The table summarizes the maximum shift of a host atom, outward shift of the neighbours and gap between filled and empty levels computed for 13 point defects in crystals that contain oxygen, using the r2SCAN method as implemented in VASP.

```
crystal     crystal structure                                             defect  max. shift of a host atom (Å)  mean outward shift of neighbours (Å)  gap between filled and empty levels (eV)
ZrHfO4                 Pmn2_1                Hf-on-Zr antisite, cell of 24 atoms                            0.0                                 -0.02                                      4.28
Al2SiO5                   P-1         O vacancy (site 5 of 10), cell of 31 atoms                            0.1                                 -0.02                                      4.03
Na2Sb4O11                R-3c                       Na vacancy, cell of 33 atoms                            0.1                                  0.05                                      0.02
K3NbO8                  I-42m         K vacancy (12-fold site), cell of 23 atoms                            0.1                                  0.05                                      0.00
Sr3P2O8                  R-3m         Sr vacancy (6-fold site), cell of 51 atoms                            0.1                                  0.06                                      0.03
ZrHfTi2O8                  P2  Hf-on-Ti antisite (site 1 of 2), cell of 24 atoms                            0.1                                  0.07                                      3.56
Ba2ZnGe2O7            P-42_1m         O vacancy (next to 1 Ge), cell of 23 atoms                            0.1                                 -0.10                                      3.22
ScBiSO2                 P-6m2                Sc-on-Bi antisite, cell of 30 atoms                            0.2                                 -0.13                                      2.17
MgMnO2                   C2/m                       Mn vacancy, cell of 31 atoms                            0.3                                  0.13                                      0.38
CaSiO3                    P-1          O vacancy (site 1 of 9), cell of 29 atoms                            0.3                                 -0.26                                      4.83
LaP3O9                 C222_1          O vacancy (site 1 of 5), cell of 25 atoms                            0.6                                 -0.33                                      5.22
LaYO3                    P3m1                       La vacancy, cell of 29 atoms                            0.6                                  0.31                                      0.00
Si3GeO8                    C2          O vacancy (site 1 of 4), cell of 23 atoms                            0.8                                 -0.29                                      5.22
```

As a general tendency, crystals whose gap between filled and empty levels is larger have a smaller outward shift of the neighbours. This tendency is not followed by the Mn vacancy in MgMnO2 and the K vacancy in K3NbO8. Although the gap between filled and empty levels of the Mn vacancy in MgMnO2 is larger (0.38 eV against 0.00 eV), its outward shift of the neighbours of 0.13 Å is larger than the 0.05 Å of the K vacancy in K3NbO8.

The trend is also broken by the Hf-on-Zr antisite in ZrHfO4 and the Sc-on-Bi antisite in ScBiSO2, since the gap between filled and empty levels of the Hf-on-Zr antisite in ZrHfO4 (4.28 eV) is larger than that of the Sc-on-Bi antisite in ScBiSO2 (2.17 eV), while the outward shift of the neighbours of the Hf-on-Zr antisite in ZrHfO4 (-0.02 Å) is larger than that of the Sc-on-Bi antisite in ScBiSO2 (-0.13 Å). For the 3 crystals that contain silicon, the outward shift of the neighbours averages -0.19 Å, against 0.01 Å for all other entries. With 0.31 Å, the outward shift of the neighbours of the La vacancy in LaYO3 is the largest in the set. The smallest outward shift of the neighbours, -0.33 Å, is calculated for the O vacancy in LaP3O9.